# Calculated values for films that contain tellurium: surface energy, band gap and work function

For 13 films that contain tellurium, the surface energy, band gap and work function were computed with VASP using PBEsol. The values are collected in the table below.

```
crystal         crystal structure    film  surface energy (J/m²)  band gap (eV)  work function (eV)
ZrSiTe(100)                P4/nmm  14.9 Å                    1.6            0.0                4.22
PtTe2(10-10)            CdI2 type  10.5 Å                    0.7            0.0                4.88
PdPtTe2(11-20)                R3m   8.0 Å                    0.8            0.0                4.86
CoCuTe4(001)               P2_1/c   9.5 Å                    0.5            0.0                4.62
IrTe2(100)                   C2/m  10.0 Å                    0.7            0.0                4.76
CrGeTe2(001)                 Pnnm   8.1 Å                    0.5            0.0                4.34
Sb2Te3(010)                  Immm   6.2 Å                    0.2            0.0                4.10
TaNbTe8(100)                 P422  19.4 Å                    0.1            0.0                4.77
MnPdTe2(10-10)              P-3m1  10.7 Å                    0.6            0.0                4.80
ZnCrTe2(11-20)               R-3m   7.9 Å                    0.6            0.0                4.28
EuTe(001)               rock salt  15.9 Å                    0.4            0.0                3.09
Nb5Te4(001)                  I4/m   5.5 Å                    1.2            0.0                4.14
RbHfAgTe3(010)             P2_1/m   6.2 Å                    0.5            0.0                4.30
```

Across these crystals, surface energy and work function appear to vary independently of one another. Similar as they are in work function (4.10 eV for Sb2Te3(010), 4.14 eV for Nb5Te4(001)), these two crystals are far apart in surface energy (0.2 J/m² and 1.2 J/m²). Within this set, ZrSiTe(100) shows the highest surface energy and TaNbTe8(100) the lowest.